Listed are 15 crystals of space group P3m1 with their maximum zone-centre phonon frequency without LO shift and elastic constant C33, as calculated with PET-OMat-S in UPET 0.3.1. The calculations do not establish that these crystals can all be made. Some have never existed outside of paper.

```
crystal      max. phonon at Γ, no LO shift (cm⁻¹)  C33 (GPa)
ZrNb3C2N2                                  689.65     507.13
HfTiVN3                                    551.41     414.73
LaLuO3                                     514.79     140.18
Si7Ge5                                     476.61     167.43
ZnBePbSe3                                  407.49      73.17
KNaSi7                                     351.39      72.00
Ga5SbP6                                    351.28     120.60
MnFeNi9Pt                                  279.80     353.58
Cd4Te2SeS                                  251.29      67.92
Mn3Co2PtSb3                                237.75     180.24
HgPbTeS                                    165.73      27.60
GeSn2Te2Se                                 157.39      31.37
InAgAu3                                    140.38     125.79
KNaSn7                                     127.30      38.48
AuSnBi                                     125.29      47.03
```

The highest maximum zone-centre phonon frequency without LO shift is found for ZrNb3C2N2 and the lowest maximum zone-centre phonon frequency without LO shift for AuSnBi, at 689.65 cm⁻¹ and 125.29 cm⁻¹. A higher elastic constant C33 generally goes with a higher maximum zone-centre phonon frequency without LO shift in this set. The trend does not hold for Mn3Co2PtSb3 and ZnBePbSe3. With 180.24 GPa against 73.17 GPa, the elastic constant C33 of Mn3Co2PtSb3 is higher, while its maximum zone-centre phonon frequency without LO shift, 237.75 cm⁻¹ against 407.49 cm⁻¹, is lower.